Listed are 9 crystals that contain molybdenum with their band gaps, as calculated by HSE06@PBE in GPAW. All calculations were performed on structures relaxed with PBE+D3(BJ). Mean atomic masses were determined from the formulae and are not outputs of the calculations.

\begin{tabular}{lrrr}
\hline
crystal & structure & mean atomic mass (u) & band gap (eV) \\
\hline
W2Mo2TeSe6S & P3m1 & 99.4 & 0.84 \\
Mo2SeS3 & C2/m & 61.2 & 1.17 \\
Mo4Te2Se3S3 & Pm & 81.0 & 0.95 \\
W3MoTe4Se4 & Cm & 122.8 & 1.05 \\
Mo3Se2S4 & P1 & 63.8 & 1.22 \\
TaNbMo2O11 & R3m & 42.8 & 4.18 \\
MoSe2 & P6\_3/mmc & 84.6 & 1.15 \\
W2MoSe2S4 & P3m1 & 83.3 & 1.16 \\
Mo4TeSe6S & Pm & 84.8 & 1.03 \\
\hline
\end{tabular}

On the whole, the band gap is smaller where the mean atomic mass is higher, although the tendency is not strict. An exception is seen for W3MoTe4Se4 and Mo4Te2Se3S3: W3MoTe4Se4 has the higher mean atomic mass of the two (122.8 u against 81.0 u), yet its band gap is larger (1.05 eV against 0.95 eV).

Among the 6 crystals that contain sulfur, the band gap averages 1.06 eV, against 2.13 eV among the others. The band gap is largest for TaNbMo2O11, with 4.18 eV, and smallest for W2Mo2TeSe6S, with 0.84 eV.